Values of minimum direct gaps were computed with GLLB-SC in GPAW for 15 crystals of space group I-4m2. They are listed below. Structural relaxation had been carried out beforehand with PBEsol. Values of the mean atomic mass follow from the composition and were not obtained from the calculations.

| crystal | minimum direct gap (eV) | mean atomic mass (u) |
|---|---|---|
| HfTiO4 | 4.66 | 48.39 |
| Hf2TiSiO8 | 6.41 | 46.74 |
| Sc2TeSe2 | 1.07 | 75.09 |
| AlIn2As3 | 0.96 | 80.23 |
| Si3GeSn2 | 0.57 | 65.72 |
| Y2MoGeS8 | 1.68 | 50.24 |
| GaIn2P3 | 1.69 | 65.38 |
| Al2InAs3 | 2.01 | 65.59 |
| Al2GaAs3 | 2.19 | 58.08 |
| Zn3Te2S | 1.94 | 80.57 |
| ZrHfO4 | 7.47 | 55.62 |
| Al2InN3 | 3.12 | 35.13 |
| AlIn2Sb3 | 0.74 | 103.65 |
| B3PN2 | 2.37 | 15.24 |
| AlGa2N3 | 3.96 | 34.74 |

With 7.47 eV, ZrHfO4 has the largest minimum direct gap in the table, while Si3GeSn2 has the smallest, 0.57 eV. The minimum direct gap and the mean atomic mass tend to change in opposite directions: crystals with a larger minimum direct gap mostly have a lower mean atomic mass.

This does not hold for ZrHfO4 and B3PN2: ZrHfO4 has the larger minimum direct gap of the two, 7.47 eV compared with 2.37 eV, while its mean atomic mass of 55.62 u is higher than the 15.24 u of B3PN2. Al2InAs3 and Y2MoGeS8 form another exception. Although Al2InAs3 has a larger minimum direct gap than Y2MoGeS8 (2.01 eV and 1.68 eV), the mean atomic mass of Al2InAs3 (65.59 u) is higher than that of Y2MoGeS8 (50.24 u). Of the crystals in the table, 3 contain hafnium. Their mean minimum direct gap is 6.18 eV, while that of the others is 1.86 eV.